## A table of density and minimum optical phonon frequency for crystals of three elements

Calculations with r2SCAN in GPAW provide the density and minimum optical phonon frequency of the 8 crystals of three elements gathered in the table below. Of the quantities in the table, only the mean atomic mass is not a calculated result, being given by the formula of each crystal.

| crystal | structure | mean atomic mass (u) | density (g/cm³) | min. optical phonon at Γ (cm⁻¹) |
|---|---|---|---|---|
| LiAgTe | half-Heusler | 80.80 | 5.8 | 113 |
| HfSiSe | P4/nmm | 95.18 | 8.7 | 94 |
| MgSiAs2 | P3m1 | 50.56 | 3.5 | 56 |
| ZnPbP2 | I-42d | 83.63 | 5.8 | 64 |
| Cd2HgS3 | I-4m2 | 86.93 | 5.6 | 32 |
| Ga3AlAs4 | Amm2 | 66.98 | 4.9 | 63 |
| AlGa2As3 | Imm2 | 65.20 | 4.7 | 83 |
| K2IBr | P4/mmm | 71.25 | 2.9 | 28 |

The mean atomic mass and the density tend to go together: where the mean atomic mass is higher, the density is mostly higher as well. A departure from this tendency is seen for K2IBr and AlGa2As3. Of the two, K2IBr has the higher mean atomic mass, 71.25 u compared with 65.20 u, whereas its density, 2.9 g/cm³, is lower than the 4.7 g/cm³ of AlGa2As3. Density is the ratio of mean atomic mass to volume per atom, and in the comparison of K2IBr with AlGa2As3 the denominator decides the matter. Each atom of K2IBr occupies 40.61 Å³, against 22.92 Å³ in AlGa2As3, which more than offsets the greater mass of the atoms of K2IBr. The densities range from 2.9 g/cm³ for K2IBr up to 8.7 g/cm³ for HfSiSe.